# Results for point defects in crystals that contain tungsten: maximum gap near the Fermi level and defect formation energy

The table lists the maximum gap near the Fermi level and defect formation energy of 11 point defects in crystals that contain tungsten, calculated with PBE+D3(BJ) in GPAW.

```
crystal	crystal structure	defect	max. gap near the Fermi level (eV)	defect formation energy (eV)
WMoSe3S	P3m1	Se-on-W antisite, −2% biaxial strain in the (0001) plane, cell of 24 atoms	0.39	5.73
WSe2	P6_3/mmc	W interstitial, −3% biaxial strain in the (0001) plane, cell of 25 atoms	0.28	6.21
WSeS	P3m1	Se-on-S antisite (site 3 of 4), cell of 36 atoms	0.64	0.54
W4TeSe7	P3m1	Se vacancy (site 2 of 7), cell of 35 atoms	0.55	3.15
WMoTeSe3	P3m1	Se vacancy (site 2 of 3), cell of 23 atoms	0.28	3.49
WMoS4	P-6m2	S vacancy (next to 3 Mo), −3% biaxial strain in the (0001) plane, cell of 23 atoms	0.38	2.94
WMoSeS3	P3m1	Se-on-S antisite (site 2 of 3), cell of 24 atoms	0.70	0.47
W3Se2S4	P3m1	Se-on-S antisite (site 4 of 4), cell of 36 atoms	0.72	0.59
W3MoSe7S	P3m1	Se vacancy (site 4 of 7), cell of 35 atoms	0.47	3.08
W4Se5S3	Cm	S vacancy (site 3 of 3), cell of 23 atoms	0.44	3.75
WMoSe2S2	P-6m2	Mo-on-W antisite, cell of 24 atoms	0.59	-0.38
```

A tendency is seen for the defect formation energy to be lower where the maximum gap near the Fermi level is larger. One deviation is found for the Se-on-S antisite in W3Se2S4 and the Mo-on-W antisite in WMoSe2S2. The maximum gap near the Fermi level is 0.72 eV for the Se-on-S antisite in W3Se2S4 and 0.59 eV for the Mo-on-W antisite in WMoSe2S2, while the defect formation energy is 0.59 eV and -0.38 eV, so the defect formation energy of the Se-on-S antisite in W3Se2S4 is higher despite its larger maximum gap near the Fermi level. Defects are modelled as neutral. The atoms added or removed are exchanged with the pure elements in the energies given.